# The outward shift of the neighbours and maximum shift of a host atom of point defects in crystals that contain zinc

Each of the 16 point defects in crystals that contain zinc below appears with its outward shift of the neighbours and maximum shift of a host atom. The values come from calculations with PET-OMat-S in UPET.

```json
[
  {"crystal": "MgZn2O3", "crystal structure": "P-3m1", "defect": "Mg-on-Zn antisite, +3% biaxial strain in the (0001) plane, cell of 24 atoms", "mean outward shift of neighbours (Å)": -0.02, "max. shift of a host atom (Å)": 0.0},
  {"crystal": "MgZn3SeS3", "crystal structure": "R3m", "defect": "Zn vacancy (next to 4 S), cell of 31 atoms", "mean outward shift of neighbours (Å)": 0.03, "max. shift of a host atom (Å)": 0.1},
  {"crystal": "LaZn2", "crystal structure": "cubic Laves", "defect": "Zn vacancy, cell of 23 atoms", "mean outward shift of neighbours (Å)": 0.06, "max. shift of a host atom (Å)": 0.1},
  {"crystal": "Zn2Pb6Se5S3", "crystal structure": "Pm", "defect": "Se-on-S antisite (next to 3 Zn), cell of 32 atoms", "mean outward shift of neighbours (Å)": 0.10, "max. shift of a host atom (Å)": 0.1},
  {"crystal": "Zn3CdAs8", "crystal structure": "C222", "defect": "Zn vacancy (site 2 of 2), cell of 23 atoms", "mean outward shift of neighbours (Å)": 0.03, "max. shift of a host atom (Å)": 0.1},
  {"crystal": "MgZn2CdSe4", "crystal structure": "P-42m", "defect": "Zn vacancy, cell of 31 atoms", "mean outward shift of neighbours (Å)": -0.06, "max. shift of a host atom (Å)": 0.1},
  {"crystal": "ZnSiN2", "crystal structure": "P3m1", "defect": "Zn vacancy, cell of 35 atoms", "mean outward shift of neighbours (Å)": 0.06, "max. shift of a host atom (Å)": 0.1},
  {"crystal": "Zn4CdSe5", "crystal structure": "R3m", "defect": "Cd-on-Zn antisite (site 2 of 4), cell of 30 atoms", "mean outward shift of neighbours (Å)": 0.15, "max. shift of a host atom (Å)": 0.2},
  {"crystal": "HgZnTe2", "crystal structure": "P-4m2", "defect": "Zn vacancy, cell of 31 atoms", "mean outward shift of neighbours (Å)": -0.16, "max. shift of a host atom (Å)": 0.2},
  {"crystal": "ZnSiP2", "crystal structure": "I-42d", "defect": "Zn-on-P antisite, cell of 32 atoms", "mean outward shift of neighbours (Å)": 0.14, "max. shift of a host atom (Å)": 0.2},
  {"crystal": "CdZnS2", "crystal structure": "P3m1", "defect": "Cd vacancy (site 4 of 4), cell of 47 atoms", "mean outward shift of neighbours (Å)": -0.16, "max. shift of a host atom (Å)": 0.2},
  {"crystal": "BaMg2Zn2Si3", "crystal structure": "P-4m2", "defect": "Zn vacancy, cell of 31 atoms", "mean outward shift of neighbours (Å)": 0.10, "max. shift of a host atom (Å)": 0.2},
  {"crystal": "MgZn5Cd2O8", "crystal structure": "P3m1", "defect": "Zn vacancy (site 3 of 5), cell of 47 atoms", "mean outward shift of neighbours (Å)": 0.29, "max. shift of a host atom (Å)": 0.3},
  {"crystal": "Zn2Cd2SeS3", "crystal structure": "R3m", "defect": "S vacancy (next to 4 Cd), cell of 31 atoms", "mean outward shift of neighbours (Å)": -0.31, "max. shift of a host atom (Å)": 0.5},
  {"crystal": "ZnSe", "crystal structure": "R3m", "defect": "Se vacancy (site 4 of 4), cell of 31 atoms", "mean outward shift of neighbours (Å)": -0.12, "max. shift of a host atom (Å)": 0.9},
  {"crystal": "Zn4Te3Se", "crystal structure": "Amm2", "defect": "Te vacancy (site 2 of 2), cell of 31 atoms", "mean outward shift of neighbours (Å)": -0.20, "max. shift of a host atom (Å)": 1.3}
]
```

The outward shift of the neighbours and the maximum shift of a host atom show no clear relation in this table. The outward shift of the neighbours ranges from -0.31 Å for the S vacancy in Zn2Cd2SeS3 to 0.29 Å for the Zn vacancy in MgZn5Cd2O8.